Calculated density and minimum optical phonon frequency of crystals that contain copper

LAMMPS calculations with EAM gave the density and minimum optical phonon frequency of the 10 crystals that contain copper in the table.

| crystal | structure | density (g/cm³) | min. optical phonon at Γ (cm⁻¹) |
|---|---|---|---|
| AlCuAg | half-Heusler | 6.3 | 171 |
| NiCuPt | half-Heusler | 12.8 | 171 |
| Ti3Cu | Cu3Au type | 5.3 | 158 |
| Al2Cu | P-3m1 | 4.7 | 139 |
| Co2Cu | P2/m | 8.9 | 106 |
| Ni2Cu7 | P-31m | 8.9 | 96 |
| CuPt2 | I4/mmm | 18.5 | 95 |
| AlCu2Ag | P2/m | 7.4 | 71 |
| Al4CuPt3 | R3 | 10.6 | 50 |
| AlCuAg | Imma | 6.8 | -80 |

A plot of density against minimum optical phonon frequency for these crystals would show scatter rather than a trend. Close in minimum optical phonon frequency (96 cm⁻¹, 95 cm⁻¹), Ni2Cu7 and CuPt2 are clearly apart in density (8.9 g/cm³, 18.5 g/cm³).

A negative frequency in this table stands for an imaginary frequency, so the structure is not stable in this form.